### Crystals that contain cobalt: densities

Using the unnamed code with LDA, we computed the densities of 8 crystals that contain cobalt. The table gives the values. The mean atomic mass needed no calculation beyond the formula.

```
crystal             density (g/cm³)  mean atomic mass (u)
Y2Ga8Co (P4/mmm)               7.14                    72
Hf4Co7Ge6 (Im-3m)             11.48                    92
MnCoNi3Pt3 (P-4m2)            15.05                   109
Co3Si4Ge (R3)                  6.41                    45
Co3Ni4Ge4 (P3m1)               9.19                    64
Ta3Co7Mo3 (R3m)               12.81                    96
Co4PtRuSi6 (I-42m)             7.55                    58
FeCoPdPtB4 (Pm)               10.78                    57
```

In most cases, the crystals with the higher density also showed the higher mean atomic mass. FeCoPdPtB4 and Y2Ga8Co went against the tendency. The density was higher for FeCoPdPtB4 (10.78 g/cm³) than for Y2Ga8Co (7.14 g/cm³), while the mean atomic mass of FeCoPdPtB4 (57 u) was lower than that of Y2Ga8Co (72 u). For Y2Ga8Co the mean atomic mass was higher than for FeCoPdPtB4, yet the density was lower. This followed from the volume per atom, which was 16.8 Å³ for Y2Ga8Co and 8.8 Å³ for FeCoPdPtB4. The highest density in the table was found for MnCoNi3Pt3, at 15.05 g/cm³. The lowest density was that of Co3Si4Ge, at 6.41 g/cm³.

LDA usually gives volumes slightly smaller than measured, and so densities slightly too high. Some of these crystals exist only on paper, and calculations of this kind do not tell whether they can be made.